**Calculated maximum gap near the Fermi level and maximum atomic spin moment across point defects in crystals that contain bromine**

We computed maximum gap near the Fermi level and maximum atomic spin moment with PBE0 in VASP 6.6.1 for 7 point defects in crystals that contain bromine, and the table gives the results. Before these calculations, the crystal structures were relaxed with a different method, PBE.

\begin{tabular}{lrrrr}
\hline
crystal & crystal structure & defect & max. gap near the Fermi level (eV) & max. spin moment of an atom (μB) \\
\hline
Li3BrCl2 & P3m1 & 12.5\% Se & 4.2 & 0.519 \\
Na4Br3Cl & Pm-3m & 16.7\% Te & 2.5 & 0.462 \\
K3BrCl2 & P-6m2 & K vacancy (next to 3 Br and 3 Cl), cell of 23 atoms & 5.7 & 0.240 \\
Cs2SnI3Br3 & Fmm2 & Se-doped, cell of 36 atoms & 2.0 & 0.434 \\
Cs2BrCl & R-3m & Se-doped, cell of 28 atoms & 2.6 & 0.514 \\
Na3BrO & Pm-3m & 25\% S & 2.8 & 0.238 \\
Rb2PtBr6 & Fm-3m & Br vacancy, cell of 35 atoms & 2.4 & 0.494 \\
\hline
\end{tabular}

Of all entries, the K vacancy in K3BrCl2 has the largest maximum gap near the Fermi level, at 5.7 eV, and Se-doped Cs2SnI3Br3 the smallest, at 2.0 eV. The maximum atomic spin moment and the maximum gap near the Fermi level appear to vary independently across this table. Taking the 4 crystals that contain chlorine on their own gives a mean maximum gap near the Fermi level of 3.8 eV, against 2.4 eV for the others.